## Table of density and volume per atom for crystals of space group R3m

Below are the density and volume per atom of 16 crystals of space group R3m. They were calculated with PBEsol. The program was Quantum ESPRESSO 7.5. The column for mean atomic mass needs no calculation. It is taken from the chemical formula.

\begin{tabular}{lrrr}
\hline
crystal & density (g/cm³) & mean atomic mass (u) & volume per atom (Å³) \\
\hline
In5Sb3P2 & 5.42 & 100.1 & 30.7 \\
InAuSe2 & 8.89 & 117.4 & 21.9 \\
In2Au2C3 & 9.56 & 94.2 & 16.4 \\
HfTaNb2C4 & 10.93 & 74.2 & 11.3 \\
CaZnTeSe & 4.13 & 78.0 & 31.4 \\
Ti4NiPt3Ge4 & 9.38 & 93.8 & 16.6 \\
Hf2Ta3V2C7 & 12.07 & 77.6 & 10.7 \\
CdPb4Te4S & 8.13 & 148.4 & 30.3 \\
AlB3As2N2 & 4.49 & 29.7 & 11.0 \\
InBAsP & 5.01 & 57.9 & 19.2 \\
LiGaO2 & 4.17 & 27.2 & 10.8 \\
Zn3Cd2Te2S3 & 5.18 & 77.2 & 24.8 \\
CoPtSeO & 10.76 & 87.2 & 13.5 \\
TaSi4C5 & 5.31 & 35.3 & 11.0 \\
TiVMoC2 & 6.68 & 43.8 & 10.9 \\
AlGa2InSb4 & 5.28 & 96.0 & 30.2 \\
\hline
\end{tabular}

Where the volume per atom is larger, the mean atomic mass is usually higher too. CaZnTeSe and InAuSe2 go against this tendency. The volume per atom of CaZnTeSe is larger, at 31.4 Å³ against 21.9 Å³. Yet its mean atomic mass is lower, at 78.0 u against 117.4 u. The volume per atom ranges from 10.7 Å³ for Hf2Ta3V2C7 to 31.4 Å³ for CaZnTeSe.